# Density of states near the Fermi level, Fermi velocity and degree of spin polarisation near the Fermi level of crystals of two elements

The table holds 16 crystals of two elements. It lists their density of states near the Fermi level, Fermi velocity and degree of spin polarisation near the Fermi level. GPAW was used to compute these with MS2. A separate relaxation with PBE gave the crystal structures. The mean atomic mass is not a calculated result. It follows from the formula.

| crystal | mean atomic mass (u) | DOS within 0.2 eV of the Fermi level (states/eV per atom) | mean Fermi velocity (×10⁵ m/s) | degree of spin polarisation (%) |
|---|---|---|---|---|
| FeRh (CsCl type) | 79.38 | 0.89 | 3.12 | 81 |
| MnRh (CsCl type) | 78.92 | 0.69 | 4.44 | 78 |
| FePd (CsCl type) | 81.13 | 1.00 | 3.39 | 73 |
| CoO (rock salt) | 37.47 | 2.21 | 1.19 | 72 |
| GaFe3 (Fm-3m) | 59.31 | 1.04 | 2.65 | 59 |
| Co2Cu (CdI2 type) | 60.47 | 0.76 | 3.65 | 57 |
| Fe3Si (Fm-3m) | 48.91 | 0.79 | 1.62 | 56 |
| AlFe3 (Fm-3m) | 48.63 | 1.03 | 2.69 | 56 |
| MnFe (CsCl type) | 55.39 | 0.86 | 3.73 | 50 |
| FeSe (NiAs type) | 67.41 | 0.99 | 3.03 | 38 |
| FeCo (CsCl type) | 57.39 | 0.47 | 4.94 | 35 |
| Fe3Ge (Fm-3m) | 60.04 | 0.84 | 3.33 | 34 |
| CoCu (R-3m) | 61.24 | 0.46 | 5.84 | 32 |
| CoMo2 (fluorite) | 83.61 | 0.95 | 4.38 | 19 |
| FeTe (NiAs type) | 91.72 | 0.88 | 3.18 | 16 |
| CoW3 (Cu3Au type) | 152.61 | 0.82 | 4.83 | 16 |

The highest Fermi velocity belongs to CoCu, with 5.84 ×10⁵ m/s. The lowest belongs to CoO, with 1.19 ×10⁵ m/s. The Fermi velocity mostly falls as the density of states near the Fermi level grows. A few crystals may break this pattern. Compare FePd with Fe3Si. The density of states near the Fermi level is higher for FePd, at 1.00 states/eV per atom against 0.79 states/eV per atom. The Fermi velocity of FePd, 3.39 ×10⁵ m/s, is nevertheless higher than that of Fe3Si, 1.62 ×10⁵ m/s.